Listed are 14 crystals that contain lanthanum with their effective hole mass and volume per atom, as calculated with PBEsol in VASP 6.6.1.

| crystal | structure | hole mass (mₑ) | volume per atom (Å³) |
|---|---|---|---|
| LaFeSb2O6 | R3 | 2.9 | 14.6 |
| CsLaMoO5 | P4/nmm | 2.8 | 18.6 |
| LaScPbO4 | I4mm | 0.9 | 14.5 |
| La3AgSiS7 | P6_3 | 1.2 | 22.1 |
| LaIn2SbO6 | R32 | 1.5 | 13.7 |
| LiLa2FeO6 | R-3 | 1.2 | 11.0 |
| La2TaNbO8 | P2 | 1.9 | 13.5 |
| SrLa2TiO6 | R32 | 3.8 | 16.9 |
| LaScIn2O6 | R32 | 1.4 | 13.3 |
| LaScIn2O6 | P-6m2 | 0.9 | 14.6 |
| LaPS4 | I-4 | 0.8 | 20.5 |
| La2AlBiO6 | I4/m | 2.8 | 13.4 |
| LaB2ClO4 | P-1 | 2.3 | 13.3 |
| La5AlO9 | R3 | 4.8 | 15.5 |

- LiLa2FeO6 has the smallest volume per atom (11.0 Å³), and La3AgSiS7 the largest (22.1 Å³).
- Across the table, effective hole mass does not follow volume per atom in any evident way.
- The volume per atom of LaFeSb2O6 (14.6 Å³) is close to that of LaScPbO4 (14.5 Å³), while the effective hole mass is 2.9 mₑ and 0.9 mₑ respectively.